## Crystals that contain nitrogen compared by elastic constant C44, elastic constant C12 and elastic constant C13

Calculations with SevenNet-l3i5, run in SevenNet 0.13.0, supplied the elastic constant C44, elastic constant C12 and elastic constant C13 of the 11 crystals that contain nitrogen collected in the table below. The mean atomic mass listed in the table is not a result of the calculations. It follows directly from the chemical formula.

```
crystal,structure,C44 (GPa),C12 (GPa),C13 (GPa),mean atomic mass (u)
Ti2Ta3NbN6,P-6m2,98,241,162.62,68
VMnN2,R-3m,105,258,234.97,33
Lu2YAlN4,R3m,105,139,96.80,65
TaMoN2,P-3m1,57,231,111.28,76
AlGa4As4N,I-4m2,37,40,54.06,62
Zr2RuN3,P-3m1,23,266,184.90,54
HfV3N4,P4/mmm,16,389,242.86,48
Sc5AlN6,P31m,118,145,97.07,28
Cs2Zn3N2O,P6/mmm,2,83,-1.63,63
AlGa3In2N6,P3m1,58,102,79.56,46
BaSrNF,R3m,22,26,20.65,64
```

In most cases, the crystals with the higher elastic constant C12 are also the ones with the higher elastic constant C13. Not every crystal follows suit. Although Zr2RuN3 exceeds VMnN2 in elastic constant C12, with 266 GPa against 258 GPa, its elastic constant C13 of 184.90 GPa is lower than that of VMnN2, which is 234.97 GPa. Of all the crystals listed, HfV3N4 has the highest elastic constant C13, namely 242.86 GPa, and Cs2Zn3N2O the lowest, namely -1.63 GPa.